The following values of surface energy, band gap, density of states near the Fermi level and work function for 6 films with (001) faces are calculated, not measured. The calculations used AM05 as implemented in SIESTA 5.4.2.

\begin{tabular}{lrrrrrr}
\hline
crystal & crystal structure & film & surface energy (J/m²) & band gap (eV) & DOS within 0.2 eV of the Fermi level (states/eV per atom) & work function (eV) \\
\hline
NiSi(001) & P2\_13 & 11.3 Å & 1.25 & 0.00 & 0.359 & 4.6 \\
PdBiSb(001) & P-1 & 19.0 Å & 0.45 & 0.00 & 0.518 & 3.8 \\
Fe(001) & bcc & 11.2 Å & 3.27 & 0.00 & 1.269 & 3.5 \\
CaBi2(001) & Cmcm & 11.3 Å & 0.62 & 0.00 & 0.639 & 3.5 \\
Hf3C2N(001) & I4/mmm & 20.6 Å & 2.04 & 0.00 & 0.178 & 3.1 \\
BaPb(001) & Cmcm & 12.0 Å & 0.55 & 0.00 & 0.677 & 2.4 \\
\hline
\end{tabular}

Knowing the surface energy of a crystal in this set gives little indication of its work function. The surface energy ranges from 0.45 J/m² for PdBiSb(001) to 3.27 J/m² for Fe(001).